### Calculated band gap and effective electron mass for crystals of space group P3m1

For 12 crystals of space group P3m1, band gap and effective electron mass were computed at the mBJ level with VASP 6.6.1, as listed below. Before the calculations, each structure was relaxed using PBEsol. The mean atomic mass is not a calculated result. It follows from the formula.

```
crystal,band gap (eV),electron mass (mₑ),mean atomic mass (u)
In3As2P,0.8,0.067,88
MgHgSe2,1.2,0.138,96
Ga2InN3,1.5,0.180,49
Cd3TeSeS,1.2,0.187,96
MgCdSe2,2.7,0.220,74
MgZnSe2,3.1,0.224,62
InBN2,1.5,0.261,38
GaAl3N4,4.4,0.323,26
MgCo2O3,1.9,0.395,32
CdPbSeS,1.9,0.479,108
Mg3ZnSiGeO8,5.4,0.482,26
Hf2TiPb3O9,3.4,2.101,78
```

The effective electron mass is largest for Hf2TiPb3O9 at 2.101 mₑ and smallest for In3As2P at 0.067 mₑ. A larger band gap tends to go with a larger effective electron mass in this set. The trend breaks for MgZnSe2 and MgCo2O3. Although the band gap of MgZnSe2 is larger, at 3.1 eV against 1.9 eV, its effective electron mass of 0.224 mₑ is smaller than the 0.395 mₑ of MgCo2O3. Another case is MgCdSe2 against InBN2. The band gap is 2.7 eV for MgCdSe2 and 1.5 eV for InBN2, so MgCdSe2 has the larger band gap. Its effective electron mass, however, is smaller, at 0.220 mₑ compared with 0.261 mₑ for InBN2.